Density of states near the Fermi level and work function of films that contain aluminium

The table lists the density of states near the Fermi level and work function of 9 films that contain aluminium, calculated with PBEsol in Quantum ESPRESSO. The crystal structures used here had been relaxed beforehand with PBE.

```
crystal	crystal structure	film	DOS within 0.2 eV of the Fermi level (states/eV per atom)	work function (eV)
AlPt(001)	P2_13	9.8 Å	0.30	4.6
Al2CuAg2(001)	–	9 Å, Ag at the surface	0.31	4.3
AlCu(10-10)	R-3m	6.4 Å	0.32	4.4
Al2Pd3Ge(001)	–	7 Å, Ge at the surface	0.33	4.5
Al2Pd(111)	antifluorite	17.2 Å	0.39	4.1
Al4Cu(001)	–	12 Å, Al at the surface	0.40	4.3
HfAl2Pd3(001)	–	7 Å, Hf at the surface	0.47	3.7
Al4CuRu(100)	I422	12.0 Å	0.51	4.2
Zr3Al(111)	Cu3Au type	7.6 Å	1.81	4.1
```

The work function ranges from 3.7 eV for HfAl2Pd3(001) to 4.6 eV for AlPt(001). Crystals with a larger work function tend to have a lower density of states near the Fermi level. An exception to this tendency is Al2Pd3Ge(001): its work function is larger than that of Al2CuAg2(001) (4.5 eV against 4.3 eV), yet its density of states near the Fermi level is higher (0.33 states/eV per atom against 0.31 states/eV per atom).